The table lists 7 crystals that contain oxygen with their band gaps, calculated with PBEsol in GPAW. The geometries come from an earlier relaxation with PBE. Only the mean atomic mass is taken from the formula. The other values are calculated.

| crystal | structure | mean atomic mass (u) | band gap (eV) |
|---|---|---|---|
| TaAlO4 | C2/m | 45.3 | 3.99 |
| Zr3HfO8 | Pmmm | 48.3 | 3.25 |
| Ca2SnPbO6 | Pmm2 | 50.2 | 0.35 |
| Ba2ZrTiO6 | Pmm2 | 51.0 | 2.28 |
| Ba2YNbO6 | P4/mmm | 55.2 | 0.16 |
| CaBi2O6 | P4_2/mnm | 61.6 | 0.00 |
| LaLu2TiO6 | P3m1 | 63.3 | 0.00 |

Crystals with a larger band gap mostly have a lower mean atomic mass. Ba2ZrTiO6 and Ca2SnPbO6 go against this tendency: Ba2ZrTiO6 has the larger band gap (2.28 eV against 0.35 eV), yet its mean atomic mass, 51.0 u, is higher than that of Ca2SnPbO6, 50.2 u.

Calculations with PBEsol tend to give band gaps below experiment.